The table gives minimum direct gap, density and effective hole mass of 14 crystals that contain phosphorus. These are calculated values, obtained with PBE+D3(BJ) in VASP 6.6.1.

| crystal | structure | minimum direct gap (eV) | density (g/cm³) | hole mass (mₑ) |
|---|---|---|---|---|
| B2PN | Cmm2 | 0.9 | 2.199 | 0.466 |
| Al6PN5 | P-6m2 | 1.4 | 2.211 | 1.599 |
| LiPNF | R3m | 2.2 | 2.656 | 1.579 |
| AlBP2 | P-4m2 | 0.7 | 2.663 | 0.320 |
| Al2PBr | R3m | 0.9 | 2.673 | 0.421 |
| NaPBr4 | Cmcm | 1.6 | 3.155 | 1.481 |
| LiYPCl | R3m | 2.3 | 3.172 | 1.562 |
| LiAlSn2P4 | I-4 | 1.3 | 3.636 | 0.294 |
| Ga3P3H2 | R3m | 1.5 | 3.661 | 0.320 |
| PSeS | C2/m | 0.6 | 3.793 | 0.271 |
| In2PBr | R3m | 1.2 | 4.394 | 0.692 |
| GaAsP2 | Cm | 0.6 | 4.507 | 0.268 |
| In2PI | R3m | 1.2 | 4.763 | 0.499 |
| LuNbP2I2 | Pm | 1.2 | 6.131 | 0.961 |

Sorting by minimum direct gap roughly sorts by effective hole mass too. A larger minimum direct gap mostly means a larger effective hole mass. The trend fails for LiAlSn2P4 and B2PN. Of the two, LiAlSn2P4 has the larger minimum direct gap, at 1.3 eV against 0.9 eV. Yet its effective hole mass of 0.294 mₑ is smaller than the 0.466 mₑ of B2PN. The same kind of exception occurs for Ga3P3H2 and In2PBr. Ga3P3H2 has the larger minimum direct gap, 1.5 eV compared with 1.2 eV. Its effective hole mass, however, is smaller, 0.320 mₑ compared with 0.692 mₑ. For crystals that contain nitrogen (3 of them), the average effective hole mass is 1.215 mₑ. For the others it is 0.644 mₑ.